# Density and volume per atom of crystals of two elements

For 19 crystals of two elements, the density and volume per atom were calculated with PBE+SOC. The program used was VASP. The table below shows the results. Only the mean atomic mass does not come from the calculations. It is computed from the formula.

| crystal | density (g/cm³) | mean atomic mass (u) | volume per atom (Å³) |
|---|---|---|---|
| RbH (rock salt) | 2.60 | 43.24 | 27.6 |
| SrAl3 (Cu3Au type) | 3.13 | 42.14 | 22.4 |
| AlSn (WC type) | 4.79 | 72.85 | 25.2 |
| GaSb (zinc blende) | 5.30 | 95.74 | 30.0 |
| AgCl (rock salt) | 5.41 | 71.66 | 22.0 |
| ScTe2 (fluorite) | 5.51 | 100.05 | 30.1 |
| CuI (zinc blende) | 5.63 | 95.22 | 28.1 |
| ZrB (rock salt) | 5.75 | 51.02 | 14.7 |
| ZrO2 (P4_2/nmc) | 5.91 | 41.07 | 11.5 |
| ZrO2 (Pm) | 5.91 | 41.07 | 11.5 |
| MoSb (zinc blende) | 6.28 | 108.86 | 28.8 |
| PdB2 (P6/mmm) | 7.40 | 42.68 | 9.6 |
| HgSe (I-4m2) | 7.58 | 139.78 | 30.6 |
| TiPd (P4/mmm) | 8.20 | 77.14 | 15.6 |
| GdN (rock salt) | 9.18 | 85.63 | 15.5 |
| HgTe (I-4m2) | 9.41 | 164.09 | 28.9 |
| PtTe2 (CdI2 type) | 9.59 | 150.09 | 26.0 |
| PbO2 (fluorite) | 10.04 | 79.73 | 13.2 |
| Cu3Au (Cu3Au type) | 12.06 | 96.90 | 13.3 |

As a rule of thumb for this table, the larger the volume per atom, the higher the mean atomic mass. Not every pair of crystals follows it. The tendency does not hold for RbH and Cu3Au. For RbH, the volume per atom is 27.6 Å³ and the mean atomic mass is 43.24 u. For Cu3Au, they are 13.3 Å³ and 96.90 u. So RbH has the larger volume per atom but the lower mean atomic mass.

The mean volume per atom is 12.1 Å³ for the 3 crystals that contain oxygen and 23.0 Å³ for the crystals that do not. HgSe has the largest volume per atom, 30.6 Å³. PdB2 has the smallest, 9.6 Å³.